# Computed Poisson's ratio, minimum optical phonon frequency, maximum zone-centre phonon frequency without LO shift and Young's modulus of crystals of space group P-62m

All values in the table come from SevenNet-l3i5 calculations in SevenNet, and they cover the Poisson's ratio, minimum optical phonon frequency, maximum zone-centre phonon frequency without LO shift and Young's modulus of 8 crystals of space group P-62m.

| crystal | Poisson's ratio | min. optical phonon at Γ (cm⁻¹) | max. phonon at Γ, no LO shift (cm⁻¹) | Young's modulus (GPa) |
|---|---|---|---|---|
| Zr3Al3PdRh2 | 0.42 | 82.6 | 300 | 66.33 |
| Mg4AsBr5 | 0.37 | 36.8 | 302 | 24.17 |
| Sc3TiO6 | 0.36 | 150.8 | 600 | 94.63 |
| Mg4AsCl5 | 0.35 | 66.0 | 325 | 33.07 |
| Ti4P2C | 0.28 | 99.4 | 574 | 199.72 |
| Ta6Si2B | 0.31 | 86.3 | 479 | 238.87 |
| Mg4AsI5 | 0.37 | -129.2 | 284 | 18.60 |
| Zr6NiGe2 | 0.37 | 94.4 | 220 | 99.80 |

- In terms of Poisson's ratio, the range runs from 0.28 for Ti4P2C up to 0.42 for Zr3Al3PdRh2.
- On the whole, the maximum zone-centre phonon frequency without LO shift falls as the Poisson's ratio rises in this table.
- Against this, Zr3Al3PdRh2 has a higher Poisson's ratio than Zr6NiGe2 (0.42 against 0.37), while its maximum zone-centre phonon frequency without LO shift is higher: 300 cm⁻¹ against 220 cm⁻¹.
- Sc3TiO6 and Ta6Si2B are another exception: Sc3TiO6 has the higher Poisson's ratio (0.36 against 0.31), yet its maximum zone-centre phonon frequency without LO shift is higher than that of Ta6Si2B (600 cm⁻¹ against 479 cm⁻¹).

About the phonon table: frequencies shown with a minus sign are imaginary, so the structure they belong to is not stable as given.